# Crystals of space group P4/mmm that contain silver: minimum optical phonon frequency, shear modulus and elastic constant C13

For 10 crystals of space group P4/mmm that contain silver, the table gives minimum optical phonon frequency, shear modulus and elastic constant C13. Everything in it was computed with MACE-MPA-0 in MACE 0.3.16.

| crystal | min. optical phonon at Γ (cm⁻¹) | shear modulus (GPa) | C13 (GPa) |
|---|---|---|---|
| In5Ag | 11.20 | 5 | 32.77 |
| Al3Ag | 68.23 | 21 | 69.47 |
| Cd2AgCCl | 22.11 | 23 | 46.91 |
| TiAlAg2 | 84.16 | 31 | 102.70 |
| Y3Zn2Ag | 67.21 | 32 | 44.27 |
| SrAgO2 | 66.40 | 41 | 20.59 |
| InAgPt2 | 79.59 | 50 | 125.58 |
| InAgPt6 | 64.30 | 55 | 159.67 |
| V3Zn8Ag | 83.18 | 55 | 95.47 |
| TiCo2Ag | 113.94 | 75 | 161.21 |

Going up in shear modulus, the elastic constant C13 mostly goes up as well: a higher shear modulus tends to come with a higher elastic constant C13. SrAgO2 and Al3Ag go against it. The shear modulus of SrAgO2 is higher than that of Al3Ag (41 GPa and 21 GPa), but the elastic constant C13 of SrAgO2 is lower: 20.59 GPa compared with 69.47 GPa. The shear modulus ranges from 5 GPa for In5Ag up to 75 GPa for TiCo2Ag.